For 7 crystals that contain yttrium, the mean nearest-neighbour distance and band gap were computed at the PBEsol level with VASP 6.6.1. The table gives the results.

| crystal | structure | mean nearest-neighbour distance (Å) | band gap (eV) |
|---|---|---|---|
| YSc4GaN6 | P2/m | 2.220 | 0.2 |
| Y2Fe2S3O3 | P-4m2 | 2.134 | 0.0 |
| Y3InN4 | Cmmm | 2.382 | 0.8 |
| Y3MgN | Pm-3m | 2.610 | 0.0 |
| YAgTeO | R3m | 2.511 | 0.0 |
| YAl3B2N6 | Cm | 1.691 | 0.9 |
| Y2AgAuO4 | P-6m2 | 2.079 | 2.4 |

The mean nearest-neighbour distance and the band gap tend to move in opposite directions. Where the mean nearest-neighbour distance is larger, the band gap is mostly smaller. Compare Y3InN4 and Y2Fe2S3O3: the mean nearest-neighbour distance is 2.382 Å for Y3InN4 and 2.134 Å for Y2Fe2S3O3, while the band gap is 0.8 eV and 0.0 eV. Against the tendency, the band gap of Y3InN4 is larger.